Using Quantum ESPRESSO 7.5 at the LDA level, we computed the band gaps of 10 crystals of space group Pm that contain phosphorus. The table collects these results. The crystal structures had been relaxed with PBEsol before these calculations. The mean atomic mass is included for comparison. It is taken from the formula and does not depend on the calculations.

```
crystal       band gap (eV)  mean atomic mass (u)
In6SbAsP4              0.00                  84.1
Ga4SbAs2P              0.00                  72.7
In4SbAs2P              0.00                  95.2
Ga2In2SbAs2P           0.00                  84.0
Ga6SbAsP4              0.34                  61.6
Al4Ga4SbP7             0.45                  45.3
NaLaZn2Cd2P4           0.66                  64.1
AlGa2InAsP3            0.88                  56.1
AlGaInP3               1.13                  50.7
Cs2PNO6                2.88                  40.7
```

Crystals with a larger band gap mostly have a lower mean atomic mass, although this is a tendency rather than a strict rule. Compare AlGa2InAsP3 with Al4Ga4SbP7. Although AlGa2InAsP3 has the larger band gap of the two (0.88 eV against 0.45 eV), its mean atomic mass of 56.1 u is higher than the 45.3 u of Al4Ga4SbP7. If we take only the 6 crystals that contain antimony, we find a mean band gap of 0.13 eV, compared with 1.39 eV for all others.